Table of density and mean nearest-neighbour distance for crystals of space group P4/mmm

This table contains 13 crystals of space group P4/mmm. Their density and mean nearest-neighbour distance were not taken from experiment but calculated with RPBE in GPAW 26.7.0.

```
crystal,density (g/cm³),mean nearest-neighbour distance (Å)
Al2CoRu,6.8,2.565
AlSb,5.4,3.105
ZrHfN2,10.2,2.295
GeSiC2,5.4,2.130
Co2Cu,7.0,2.412
Ge2TeS,5.1,2.907
TiVC2,5.2,2.129
InSb,6.8,3.363
TaWSi4,9.2,2.661
Sr2HfSnO6,6.5,2.243
AlGaNi2,7.1,2.539
Al3Co,4.0,2.569
K2TaNbO6,5.6,2.193
```

The highest density in the table is found for ZrHfN2 (10.2 g/cm³), the lowest for Al3Co (4.0 g/cm³). The mean nearest-neighbour distance and the density appear to be unrelated for the crystals listed here. Al2CoRu and Al3Co have nearly the same mean nearest-neighbour distance (2.565 Å and 2.569 Å), but clearly different values of the density (6.8 g/cm³ and 4.0 g/cm³).